The following table presents the band gaps of 16 crystals of space group Imm2 that contain oxygen, as calculated with PBEsol using VASP. Prior to these calculations, the structures were relaxed with PBE. Of the quantities listed, the mean atomic mass alone is taken from the formula and not from the calculations.

```
crystal,mean atomic mass (u),band gap (eV)
ZrTi2GeO8,32,1.40
ZrTi2NbO8,34,0.00
HfTi2GeO8,40,1.39
HfSi2SnO8,40,2.58
ZrHfTi2O8,41,2.24
SrHfAl2O6,42,3.95
GeSnO4,43,0.64
Zn3SO2,43,0.36
Li4Ag4SO3,45,1.08
BaHfAl2O6,47,3.77
Zr2HfGeO8,47,2.03
Li4Ag4S3O,48,1.27
BaSrZr2O6,50,3.40
HfGeSn2O8,51,1.38
HfAl2PbO6,54,2.93
HfTa2NbO8,63,0.00
```

ZrTi2GeO8 and HfGeSn2O8 have nearly the same band gap, 1.40 eV and 1.38 eV, yet their mean atomic masses differ clearly, at 32 u and 51 u. The values given here reveal no systematic dependence of the mean atomic mass on the band gap. Among the crystals in the table, 3 contain aluminium. Their mean band gap is 3.55 eV, compared with 1.37 eV for the remainder.